**Minimum direct gaps of crystals that contain chlorine**

We calculated the minimum direct gaps of 10 crystals that contain chlorine. The method was HSE06@PBE. The calculations ran in GPAW 26.7.0. The atomic positions and cells had already been relaxed with PBE+D3(BJ). The column with the mean atomic mass needs no calculation. The formula determines it.

```json
[
  {"crystal": "MgCl2 (fluorite)", "minimum direct gap (eV)": 5.083, "mean atomic mass (u)": 31.7},
  {"crystal": "Br2Cl3F3 (Cm)", "minimum direct gap (eV)": 3.173, "mean atomic mass (u)": 40.4},
  {"crystal": "BeBrCl (Ima2)", "minimum direct gap (eV)": 7.049, "mean atomic mass (u)": 41.5},
  {"crystal": "BeBrCl (Pbam)", "minimum direct gap (eV)": 7.152, "mean atomic mass (u)": 41.5},
  {"crystal": "SnNCl (P3m1)", "minimum direct gap (eV)": 1.919, "mean atomic mass (u)": 56.1},
  {"crystal": "InAgCl4 (C2/m)", "minimum direct gap (eV)": 3.366, "mean atomic mass (u)": 60.7},
  {"crystal": "SbI3Cl8 (P-1)", "minimum direct gap (eV)": 1.874, "mean atomic mass (u)": 65.5},
  {"crystal": "CdHgBr2Cl2 (P2_1/m)", "minimum direct gap (eV)": 3.200, "mean atomic mass (u)": 90.6},
  {"crystal": "Sb2AsI2Cl (Pmc2_1)", "minimum direct gap (eV)": 1.173, "mean atomic mass (u)": 101.3},
  {"crystal": "HgICl (P-4m2)", "minimum direct gap (eV)": 1.669, "mean atomic mass (u)": 121.0}
]
```

The minimum direct gap ranges from 1.173 eV for Sb2AsI2Cl to 7.152 eV for BeBrCl (Pbam). Crystals with a higher mean atomic mass mostly have a smaller minimum direct gap. An exception is BeBrCl (Pbam). Its mean atomic mass of 41.5 u is higher than the 31.7 u of MgCl2. Its minimum direct gap of 7.152 eV is larger than the 5.083 eV of MgCl2. Take the 3 crystals that contain iodine. Their minimum direct gaps average 1.572 eV. The remaining crystals average 4.420 eV.